Using LAK as implemented in VASP, we computed the mean nearest-neighbour distance and density of 8 crystals of space group P-4m2, and the table shows them side by side. The mean atomic mass is not a calculated result. It follows directly from the chemical formula.

```
crystal       mean nearest-neighbour distance (Å)  mean atomic mass (u)  density (g/cm³)
BeCdSe2                                     2.404                  69.8            4.948
Ba3Ca3GaBiO2                                2.750                  84.3            4.947
GaInN2                                      2.044                  53.1            6.353
GaInP2                                      2.456                  61.6            4.309
ZrHfO4                                      2.065                  55.6            8.063
GaInAs2                                     2.562                  83.6            5.166
GaInSb2                                     2.779                 107.0            5.208
Hg2TeSe                                     2.800                 151.9            7.276
```

The highest density in the table belongs to ZrHfO4, at 8.063 g/cm³, and the lowest density to GaInP2, at 4.309 g/cm³. As far as this table goes, mean nearest-neighbour distance and density appear unrelated. Similar mean nearest-neighbour distances, 2.779 Å for GaInSb2 and 2.800 Å for Hg2TeSe, go here with clearly different densities, 5.208 g/cm³ and 7.276 g/cm³.